# Calculated formation energy, elastic constant C12, Debye temperature and shear modulus: crystals that contain indium

9 crystals that contain indium, formation energy, elastic constant C12, Debye temperature and shear modulus. All values calculated with SevenNet-l3i5 in SevenNet.

| crystal | structure | formation energy (eV/atom) | C12 (GPa) | elastic Debye temperature (K) | shear modulus (GPa) |
|---|---|---|---|---|---|
| In5CuSe8 | F-43m | −0.472 | 49 | 174.75 | 13.65 |
| In2SbAs | P3m1 | −0.164 | 33 | 178.53 | 15.77 |
| In4Sb3P | P-4m2 | −0.130 | 26 | 178.76 | 15.72 |
| InTlSeS | R3m | −0.521 | 33 | 180.01 | 17.50 |
| Ca3In2 | P4/mbm | −0.404 | 22 | 192.35 | 12.16 |
| AlGaIn2Se6 | P-6m2 | −0.464 | 60 | 196.08 | 15.41 |
| NaInO | P4/mmm | −0.894 | 25 | 336.12 | 35.40 |
| AlInCdO4 | R3m | −1.878 | 111 | 371.00 | 39.40 |
| Mg3GaInO6 | R3m | −2.239 | 103 | 495.18 | 51.11 |

The table shows a tendency toward a lower formation energy in crystals with a higher Debye temperature. The tendency does not hold for In4Sb3P and In5CuSe8. Although the Debye temperature of In4Sb3P (178.76 K) is higher than that of In5CuSe8 (174.75 K), its formation energy (−0.130 eV/atom) is higher than that of In5CuSe8 (−0.472 eV/atom). The same departure occurs for AlGaIn2Se6 relative to InTlSeS: with Debye temperature at 196.08 K against 180.01 K, the formation energy of AlGaIn2Se6 is higher, at −0.464 eV/atom against −0.521 eV/atom. The formation energy of In4Sb3P, −0.130 eV/atom, is the highest in the table. That of Mg3GaInO6, −2.239 eV/atom, is the lowest. The 3 crystals that contain oxygen have a mean formation energy of −1.670 eV/atom, the others one of −0.359 eV/atom.